Table of net spin moment per atom outside the frozen 4f shells and formation energy for crystals that contain neodymium

The following values of net spin moment per atom outside the frozen 4f shells and formation energy for 13 crystals that contain neodymium are calculated, not measured. The calculations used PBE+U as implemented in VASP.

| crystal | structure | net moment per atom, without frozen 4f (μB) | formation energy (eV/atom) |
|---|---|---|---|
| Nd3Eu2Hg3 | P6_3/mcm | 1.998 | -0.29 |
| Nd3Eu2Bi3 | P6_3/mcm | 1.948 | -0.76 |
| NdGd3Cu2Si6 | P6/mmm | 1.808 | -0.71 |
| Ca3NdMn4O12 | Pm | 0.650 | -2.64 |
| Nd2MnGaO6 | P2_1/c | 0.400 | -3.00 |
| Nd8Co4O17 | C2 | 0.345 | -2.96 |
| Nd4GdRu8Pb15 | Pm | 0.254 | -0.01 |
| NdFe3B4O12 | C2 | 0.250 | -2.58 |
| Ba2NdFe3O7 | Fmmm | 0.077 | -2.48 |
| LiNdNi6O8 | Pmm2 | 0.000 | -1.35 |
| NdCoSeO6 | P-31c | 0.000 | -2.01 |
| SrNdCoO4 | Cmcm | 0.000 | -2.72 |
| NdGd2Ga10Rh | Pmmm | 0.000 | -0.56 |

Within this set, the formation energy and the net spin moment per atom outside the frozen 4f shells vary largely independently of each other. In terms of formation energy, Nd4GdRu8Pb15 comes top with -0.01 eV/atom and Nd2MnGaO6 bottom with -3.00 eV/atom. Crystals that contain oxygen, of which there are 8, have a mean formation energy of -2.47 eV/atom. The rest average -0.47 eV/atom. These calculations say nothing about whether every crystal listed can be made, and some of them exist only on paper.